The table below gives the calculated density and minimum optical phonon frequency of 11 crystals that contain oxygen, obtained with MACE-MPA-0+D3(BJ) in MACE 0.3.16. The mean atomic mass column is derived from the formula and is not a result of the runs.

```
crystal,mean atomic mass (u),density (g/cm³),min. optical phonon at Γ (cm⁻¹)
Sc2Ge2O7 (C2/m),31.56,4.15,-53
Zr3TiSe2O6 (Pm),47.96,5.28,-139
ZnCd2SnO4 (Pm),59.11,6.54,44
BiBrO (P4/nmm),101.63,8.18,58
Hf2CO6 (C2),51.66,6.57,68
LaLuO3 (P2_1/m),72.38,8.42,75
SrZr2PbO6 (Amm2),57.33,6.57,46
Bi2SeO2 (I4/mmm),105.79,9.51,55
GeCO4 (C2),24.77,2.87,-35
LaTaPb2O6 (R-3),83.03,8.83,19
Na2NbAsO6 (R32),30.98,3.69,-271
```

Of these crystals, LaLuO3 has the highest minimum optical phonon frequency, at 75 cm⁻¹, whilst Na2NbAsO6 has the lowest minimum optical phonon frequency, at -271 cm⁻¹. Crystals with a higher minimum optical phonon frequency tend to have a higher density as well. The tendency does not hold for Hf2CO6 against LaTaPb2O6: the minimum optical phonon frequency is higher for Hf2CO6 (68 cm⁻¹ against 19 cm⁻¹), whereas its density is lower (6.57 g/cm³ against 8.83 g/cm³). A second case of this kind involves LaLuO3 and Bi2SeO2: with a minimum optical phonon frequency of 75 cm⁻¹ against 55 cm⁻¹, LaLuO3 has the higher minimum optical phonon frequency of the two, but a density of 8.42 g/cm³, which is lower than the 9.51 g/cm³ found for Bi2SeO2.

The phonon frequencies below give imaginary modes as negative values. Such a mode means the structure cannot be stable in this form.